**Computed electron affinity, band gap and ionisation energy of films with (001) faces that contain silicon**

Using VASP at the r2SCAN level, we obtain the electron affinity, band gap and ionisation energy of 15 films with (001) faces that contain silicon, listed in the table.

```json
[
  {"crystal": "La3SiI5(001)", "crystal structure": "P-1", "film": "9.1 Å", "electron affinity (eV)": 3.3, "band gap (eV)": 0.69, "ionisation energy (eV)": 3.994},
  {"crystal": "Si3Ge2(001)", "crystal structure": "C2/m", "film": "16.1 Å, H-capped", "electron affinity (eV)": 3.7, "band gap (eV)": 1.15, "ionisation energy (eV)": 4.830},
  {"crystal": "SiGe(001)", "crystal structure": "C2/c", "film": "7.2 Å, H-capped", "electron affinity (eV)": 3.5, "band gap (eV)": 1.19, "ionisation energy (eV)": 4.677},
  {"crystal": "SiSn(001)", "crystal structure": "Pmma", "film": "6.1 Å, H-capped", "electron affinity (eV)": 4.0, "band gap (eV)": 1.25, "ionisation energy (eV)": 5.199},
  {"crystal": "Si3Sn(001)", "crystal structure": "Cmcm", "film": "8.0 Å, H-capped", "electron affinity (eV)": 3.4, "band gap (eV)": 1.40, "ionisation energy (eV)": 4.828},
  {"crystal": "AlSiP3(001)", "crystal structure": "Pnma", "film": "6.1 Å", "electron affinity (eV)": 3.9, "band gap (eV)": 1.43, "ionisation energy (eV)": 5.335},
  {"crystal": "SiGe2(001)", "crystal structure": "C2/c", "film": "6.5 Å, H-capped", "electron affinity (eV)": 3.4, "band gap (eV)": 1.44, "ionisation energy (eV)": 4.829},
  {"crystal": "Si(001)", "crystal structure": "diamond", "film": "9.5 Å, H-capped", "electron affinity (eV)": 3.7, "band gap (eV)": 1.53, "ionisation energy (eV)": 5.261},
  {"crystal": "LiInSi2O6(001)", "crystal structure": "C2/c", "film": "10.1 Å", "electron affinity (eV)": 4.0, "band gap (eV)": 2.23, "ionisation energy (eV)": 6.241},
  {"crystal": "ZnSi2SnO6(001)", "crystal structure": "C2/c", "film": "10.2 Å", "electron affinity (eV)": 3.0, "band gap (eV)": 3.20, "ionisation energy (eV)": 6.231},
  {"crystal": "SiO2(001)", "crystal structure": "rutile", "film": "6.7 Å", "electron affinity (eV)": 3.9, "band gap (eV)": 3.21, "ionisation energy (eV)": 7.152},
  {"crystal": "SiGeO4(001)", "crystal structure": "P2_1/c", "film": "9.4 Å", "electron affinity (eV)": 4.1, "band gap (eV)": 3.34, "ionisation energy (eV)": 7.485},
  {"crystal": "SiN2(001)", "crystal structure": "Pa-3", "film": "11.1 Å", "electron affinity (eV)": 2.2, "band gap (eV)": 3.86, "ionisation energy (eV)": 6.110},
  {"crystal": "MgSiO3(001)", "crystal structure": "C2/c", "film": "4.9 Å", "electron affinity (eV)": 1.9, "band gap (eV)": 4.07, "ionisation energy (eV)": 6.010},
  {"crystal": "Al2Si2O7(001)", "crystal structure": "C2/c", "film": "13.2 Å", "electron affinity (eV)": 1.4, "band gap (eV)": 5.46, "ionisation energy (eV)": 6.905}
]
```

SiGeO4(001) gives the highest ionisation energy, 7.485 eV. At the other end, La3SiI5(001) gives 3.994 eV. Crystals with a higher ionisation energy mostly have a larger band gap as well. A case that does not fit is the comparison of LiInSi2O6(001) (ionisation energy 6.241 eV, band gap 2.23 eV) with MgSiO3(001) (ionisation energy 6.010 eV, band gap 4.07 eV), where the higher ionisation energy is accompanied by a smaller band gap. Grouping the 6 crystals that contain oxygen gives a mean ionisation energy of 6.671 eV. Outside this group the mean is 5.007 eV.